For 15 crystals of two elements, the transverse speed of sound, shear modulus, density and elastic constant C33 were calculated with PBE using Quantum ESPRESSO 7.5, and the results are collected in the table below.

\begin{tabular}{lrrrrr}
\hline
crystal & structure & transverse speed of sound (km/s) & shear modulus (GPa) & density (g/cm³) & C33 (GPa) \\
\hline
BN & wurtzite & 10.527 & 383 & 3.453 & 1007 \\
SiC & R-3m & 7.338 & 162 & 3.002 & 486 \\
Al2O3 & R-3c & 6.157 & 147 & 3.846 & 455 \\
MgO & wurtzite & 4.130 & 47 & 2.744 & 127 \\
HfO2 & P4\_2/mnm & 3.340 & 102 & 9.153 & 463 \\
LiF & wurtzite & 3.247 & 22 & 2.088 & 72 \\
SiSn & wurtzite & 2.913 & 37 & 4.388 & 126 \\
SiSn & P-6m2 & 2.876 & 36 & 4.367 & 129 \\
CoCu & P4/nmm & 2.806 & 70 & 8.900 & 210 \\
NiPd & P-3m1 & 2.275 & 53 & 10.232 & 276 \\
CoAg & P4/nmm & 2.186 & 46 & 9.552 & 151 \\
GeSe & R3m & 2.134 & 24 & 5.317 & 34 \\
GeTe & R3m & 2.000 & 24 & 5.907 & 35 \\
CdS & wurtzite & 1.929 & 17 & 4.585 & 85 \\
CdSe & wurtzite & 1.656 & 15 & 5.320 & 74 \\
\hline
\end{tabular}

Of the crystals in the table, BN has the highest elastic constant C33 (1007 GPa) and GeSe the lowest elastic constant C33 (34 GPa). Crystals with a higher shear modulus tend to have a higher elastic constant C33 as well, although the trend is not perfect. GeSe and CdSe go against this tendency. The shear modulus is higher for GeSe (24 GPa) than for CdSe (15 GPa), whereas the elastic constant C33 of GeSe, 34 GPa, is lower than that of CdSe, 74 GPa.